**Computed values of elastic constant C33, mean nearest-neighbour distance and elastic constant C12 across crystals that contain mercury**

The table below lists the elastic constant C33, mean nearest-neighbour distance and elastic constant C12 of 9 crystals that contain mercury, calculated with PBE in VASP 6.6.1.

```json
[
  {"crystal": "HgTe", "structure": "P3_121", "C33 (GPa)": 29.96, "mean nearest-neighbour distance (Å)": 2.74, "C12 (GPa)": 1.40},
  {"crystal": "Mg2Zn2HgTe5", "structure": "R3m", "C33 (GPa)": 66.41, "mean nearest-neighbour distance (Å)": 2.74, "C12 (GPa)": 26.20},
  {"crystal": "Hg4Te3Se", "structure": "P3m1", "C33 (GPa)": 63.59, "mean nearest-neighbour distance (Å)": 2.82, "C12 (GPa)": 29.93},
  {"crystal": "Cd4HgS5", "structure": "I-4m2", "C33 (GPa)": 65.42, "mean nearest-neighbour distance (Å)": 2.57, "C12 (GPa)": 31.28},
  {"crystal": "ZnHg2Te2S", "structure": "P3m1", "C33 (GPa)": 76.35, "mean nearest-neighbour distance (Å)": 2.68, "C12 (GPa)": 37.84},
  {"crystal": "Mg2Hg2SeS3", "structure": "P3m1", "C33 (GPa)": 80.15, "mean nearest-neighbour distance (Å)": 2.53, "C12 (GPa)": 42.89},
  {"crystal": "CdHgS2", "structure": "P3m1", "C33 (GPa)": 84.10, "mean nearest-neighbour distance (Å)": 2.58, "C12 (GPa)": 44.35},
  {"crystal": "Mg3HgS4", "structure": "P3m1", "C33 (GPa)": 81.92, "mean nearest-neighbour distance (Å)": 2.48, "C12 (GPa)": 45.44},
  {"crystal": "Zn3HgS4", "structure": "P3m1", "C33 (GPa)": 125.83, "mean nearest-neighbour distance (Å)": 2.38, "C12 (GPa)": 46.16}
]
```

A higher elastic constant C33 mostly goes together with a higher elastic constant C12 in this table. Not every pair follows the trend, however. Mg2Zn2HgTe5 has a higher elastic constant C33 than Hg4Te3Se, with 66.41 GPa compared with 63.59 GPa, but its elastic constant C12 of 26.20 GPa is lower than the 29.93 GPa of Hg4Te3Se. Averaged over the 6 crystals that contain sulfur, the elastic constant C33 is 85.63 GPa. For the others, the average is 53.32 GPa.